### Maximum zone-centre phonon frequency without LO shift and volume per atom for a set of crystals of space group P6/mmm

The maximum zone-centre phonon frequency without LO shift and volume per atom shown below were computed for 18 crystals of space group P6/mmm using PET-OMAD-S in UPET.

| crystal | max. phonon at Γ, no LO shift (cm⁻¹) | volume per atom (Å³) |
|---|---|---|
| LiC6 | 1399.47 | 8.443 |
| ZrCo3B2 | 654.65 | 10.013 |
| LuYIr6B4 | 736.81 | 13.137 |
| NaCdC12 | 1467.18 | 13.419 |
| ReSeO6 | 989.65 | 14.165 |
| KYCu10 | 281.05 | 14.702 |
| LaLuRu6Si4 | 467.22 | 15.899 |
| NbAu2 | 177.12 | 16.786 |
| LaZn3Si2 | 310.33 | 17.527 |
| YSi2 | 420.84 | 18.599 |
| LaH2Cl | 1044.64 | 20.052 |
| SrGa2Ag3 | 190.78 | 20.069 |
| KYAu10 | 209.83 | 20.110 |
| CaLi10Cd | 453.82 | 21.619 |
| LaIn3Si2 | 265.99 | 23.672 |
| Ga2AuBi3 | 145.76 | 24.885 |
| CaHg5 | 156.83 | 25.314 |
| RbK3Se2 | 170.54 | 39.326 |

- Of all entries, RbK3Se2 shows the largest volume per atom and LiC6 the smallest.
- The maximum zone-centre phonon frequency without LO shift and the volume per atom broadly move in opposite directions: where the maximum zone-centre phonon frequency without LO shift is higher, the volume per atom is usually smaller.
- Not every pair follows this pattern. Although CaLi10Cd has a higher maximum zone-centre phonon frequency without LO shift than NbAu2, 453.82 cm⁻¹ versus 177.12 cm⁻¹, its volume per atom of 21.619 Å³ is larger than that of NbAu2, which is 16.786 Å³.
- Another exception is found in LaH2Cl and KYCu10. Here LaH2Cl has the higher maximum zone-centre phonon frequency without LO shift, 1044.64 cm⁻¹ against 281.05 cm⁻¹ for KYCu10, while its volume per atom of 20.052 Å³ is larger than that of KYCu10, which is 14.702 Å³.